The table below lists the band gap, mean nearest-neighbour distance and formation energy of 9 crystals that contain scandium, all calculated with r2SCAN in VASP 6.6.1.

```
crystal     structure  band gap (eV)  mean nearest-neighbour distance (Å)  formation energy (eV/atom)
Mg2Sc        P6_3/mmc           0.00                                 3.20                       0.027
ScRu        CsCl type           0.00                                 2.77                      -0.575
ScAl2InAs4     I4/mmm           0.00                                 2.73                      -0.456
ScGa2InSe6      P-3m1           0.00                                 2.57                      -0.863
Sc4TeSeO4        Cmmm           0.98                                 2.31                      -3.100
YScAl2N4         Pmmm           1.23                                 2.18                      -1.427
ScTaGe2O6       Fm-3m           1.94                                 2.15                      -2.122
YScTi2O6         P3m1           0.00                                 2.10                      -3.343
ScSbO4            I-4           4.27                                 1.88                      -2.224
```

There is a general tendency for the mean nearest-neighbour distance to be larger where the formation energy is higher, with some exceptions. One pair that goes against the trend is ScTaGe2O6 and Sc4TeSeO4. The formation energy is -2.122 eV/atom for ScTaGe2O6 and -3.100 eV/atom for Sc4TeSeO4, while the mean nearest-neighbour distance is 2.15 Å and 2.31 Å, so the mean nearest-neighbour distance of ScTaGe2O6 is smaller despite its higher formation energy.